For 6 crystals that contain zinc I give here the effective hole mass, minimum direct gap and effective electron mass. The values come from my own calculations with TPSS, run in Quantum ESPRESSO 7.5. Before these calculations I relaxed the crystal structures with a different method, r2SCAN. Of the quantities listed, only the mean atomic mass is not a calculated value, because it is given by the formula.

\begin{tabular}{lrrrrr}
\hline
crystal & structure & hole mass (mₑ) & minimum direct gap (eV) & electron mass (mₑ) & mean atomic mass (u) \\
\hline
ZnHgS2 & P6\_3mc & 0.225 & 0.560 & 0.1 & 83 \\
ZnCd2HgS4 & P3m1 & 0.311 & 0.814 & 0.1 & 77 \\
Ba2ZnB2O6 & R-3m & 1.320 & 4.033 & 0.5 & 42 \\
ZnO & wurtzite & 0.481 & 0.917 & 0.2 & 41 \\
ZnSiN2 & Pna2\_1 & 1.161 & 3.761 & 0.3 & 30 \\
ZnBe2F6 & C222 & 3.673 & 6.635 & 0.8 & 22 \\
\hline
\end{tabular}

I find no exception: each crystal holds the same place whether I rank by minimum direct gap or by effective hole mass. No crystal here exceeds the effective hole mass of ZnBe2F6, which is 3.673 mₑ, and none falls below that of ZnHgS2, which is 0.225 mₑ.